For 10 crystals that contain selenium, the table gives the mean nearest-neighbour distance, effective electron mass and elastic constant C11 as calculated with rVV10 in the unnamed plane-wave code.

| crystal | structure | mean nearest-neighbour distance (Å) | electron mass (mₑ) | C11 (GPa) |
|---|---|---|---|---|
| ZnSiSe3 | R-3 | 2.438 | 0.1 | 132.1 |
| Cr2SiGeSe6 | R3 | 2.412 | 1.3 | 117.3 |
| WMoSe2S2 | P-6m2 | 2.504 | 0.5 | 192.7 |
| Sc2Ge2Se5 | P-3m1 | 2.756 | 0.2 | 94.0 |
| WMoTe2Se2 | P-6m2 | 2.671 | 0.5 | 143.0 |
| WSe2 | P6_3/mmc | 2.574 | 0.5 | 176.1 |
| ScSiSe3 | R-3 | 2.403 | 1.0 | 98.3 |
| W3MoSe8 | P-6m2 | 2.572 | 0.6 | 172.4 |
| MgAsSe3 | R-3 | 2.456 | 0.6 | 80.2 |
| MoTeSe | P6_3mc | 2.642 | 0.6 | 135.5 |

Knowing the elastic constant C11 of a crystal here says little about its mean nearest-neighbour distance. The elastic constant C11 ranges from 80.2 GPa for MgAsSe3 to 192.7 GPa for WMoSe2S2. Averaged over the 4 crystals that contain tungsten, the elastic constant C11 is 171.1 GPa, compared with 109.6 GPa for the rest. Calculations of this kind do not show whether all of these crystals can be made, and some of them exist only on paper.